Each of the 6 crystals that contain magnesium in the table has been treated with r2SCAN in the unnamed plane-wave code, and the elastic constant C33, volume per atom and elastic constant C11 given there are the results of these calculations.

| crystal | structure | C33 (GPa) | volume per atom (Å³) | C11 (GPa) |
|---|---|---|---|---|
| Mg2Cd3Te5 | I-4m2 | 49.26 | 34.65 | 61.7 |
| NaMgAs | P4/nmm | 68.85 | 22.88 | 84.5 |
| MgGaInS4 | R3m | 87.60 | 21.61 | 97.6 |
| MgZr2BrN3 | P4/mmm | 268.26 | 14.38 | 353.4 |
| Mg2SiSnN4 | I-4 | 200.11 | 12.18 | 237.8 |
| MgBe3 | P-6m2 | 219.06 | 11.61 | 154.9 |

The largest volume per atom in the table, 34.65 Å³, belongs to Mg2Cd3Te5, whereas MgBe3 has the smallest, 11.61 Å³. The table shows a general tendency for the volume per atom to decrease with increasing elastic constant C33, even if individual crystals depart from it. Counter to this trend, the elastic constant C33 of MgZr2BrN3 (268.26 GPa) is higher than that of Mg2SiSnN4 (200.11 GPa), and yet the volume per atom of MgZr2BrN3 (14.38 Å³) is larger than that of Mg2SiSnN4 (12.18 Å³).